The following table gives the mean nearest-neighbour distance and density of 18 crystals that contain tantalum. The values are results of PBE+D3(BJ) calculations carried out in GPAW 26.7.0. The mean atomic mass is not a calculated result. It follows directly from the chemical formula.

| crystal | structure | mean nearest-neighbour distance (Å) | density (g/cm³) | mean atomic mass (u) |
|---|---|---|---|---|
| TaAsI | P3m1 | 2.68 | 9.06 | 127.59 |
| TaSeS | P3m1 | 2.51 | 8.20 | 97.33 |
| TaBrN | P-3m1 | 2.33 | 8.78 | 91.62 |
| HfTaTe4 | P2/m | 2.81 | 9.06 | 144.97 |
| TaMo2SbO11 | R3m | 1.80 | 4.79 | 44.71 |
| TaO2 | P6_3/mmc | 2.08 | 9.46 | 70.98 |
| TaNF | P3m1 | 2.09 | 8.83 | 71.32 |
| TaVMo2O11 | R3m | 1.78 | 4.47 | 39.99 |
| ScTaCl8 | P2 | 2.34 | 3.26 | 50.95 |
| TaPtTe4 | P2/m | 2.73 | 9.50 | 147.74 |
| HfTaW2S8 | P-6m2 | 2.46 | 7.29 | 81.97 |
| Ta2Mo2SeS7 | P3m1 | 2.45 | 6.47 | 71.43 |
| TaWSe2S2 | C2/m | 2.48 | 8.46 | 97.81 |
| TaMoSe2S2 | P3m1 | 2.49 | 7.17 | 83.16 |
| Ta2Pt2Se7S | Pm | 2.50 | 8.99 | 111.41 |
| TaNbO4 | Cm | 2.03 | 7.57 | 56.31 |
| TaSbC2 | P3m1 | 2.11 | 8.02 | 81.68 |
| TaSbCl | P3m1 | 2.67 | 8.76 | 112.72 |

HfTaTe4 shows the largest mean nearest-neighbour distance in the table (2.81 Å), TaVMo2O11 the smallest (1.78 Å). Sorting the table by mean nearest-neighbour distance shows the mean atomic mass increasing for the most part. An exception is ScTaCl8: its mean nearest-neighbour distance is larger than that of TaNF (2.34 Å against 2.09 Å), yet its mean atomic mass is lower (50.95 u against 71.32 u).